# Exercise: surface energy and maximum atomic spin moment for films that contain nickel

This exercise uses 9 films that contain nickel. Their surface energy and maximum atomic spin moment come from calculations with PBEsol in GPAW 26.7.0.

```
crystal        crystal structure    film  surface energy (J/m²)  max. spin moment of an atom (μB)
MnNi(110)              CsCl type   8.1 Å                  2.048                             3.562
Mn2CoNi(110)              P4/mmm   6.1 Å                  2.441                             3.323
FeNi3(100)                  Pmmn   8.0 Å                  2.365                             2.852
FeNi4(100)                  C2/m  10.7 Å                  2.723                             2.715
Co2NiCu(100)              I4/mmm   5.1 Å                  2.578                             1.843
NiPd(10-10)                 R-3m   6.1 Å                  2.021                             0.895
CeNi2B2C(100)             I4/mmm   5.4 Å                  2.318                             0.670
Ni2Cu3(001)                 C2/m   5.3 Å                  2.604                             0.354
AlNi3(111)            Cu3Au type   6.1 Å                  2.185                             0.312
```

Of all the crystals, FeNi4(100) has the highest surface energy. It is 2.723 J/m². At the other end stands NiPd(10-10), with 2.021 J/m². There is no clear connection between the maximum atomic spin moment and the surface energy in these data.